### Calculated elastic constant C33, Poisson's ratio, elastic constant C11 and elastic constant C12 of crystals that contain carbon

We calculated the elastic constant C33, Poisson's ratio, elastic constant C11 and elastic constant C12 of 7 crystals that contain carbon with r2SCAN. The calculations used the unnamed code. The table gives the results.

| crystal | C33 (GPa) | Poisson's ratio | C11 (GPa) | C12 (GPa) |
|---|---|---|---|---|
| HfTiPC (P4/mmm) | 462.30 | 0.216 | 318.01 | 122.41 |
| ZrTaC2 (P-3m1) | 533.09 | 0.205 | 544.31 | 140.59 |
| TiMoC (I-4m2) | 261.85 | 0.288 | 446.82 | 114.79 |
| WC (WC type) | 993.31 | 0.205 | 736.76 | 241.15 |
| ZrNbC2 (P-3m1) | 512.36 | 0.203 | 525.33 | 129.23 |
| GeSn2C (P-4m2) | 130.54 | 0.256 | 143.15 | 41.10 |
| Al2GeC (P6_3/mmc) | 331.74 | 0.258 | 292.55 | 95.54 |

For Poisson's ratio, TiMoC stands at the top with 0.288. ZrNbC2 stands at the bottom with 0.203. Crystals with a higher elastic constant C33 tend to have a lower Poisson's ratio. Compare WC with ZrNbC2. The elastic constant C33 of WC is higher, at 993.31 GPa against 512.36 GPa. But its Poisson's ratio is higher, at 0.205 against 0.203.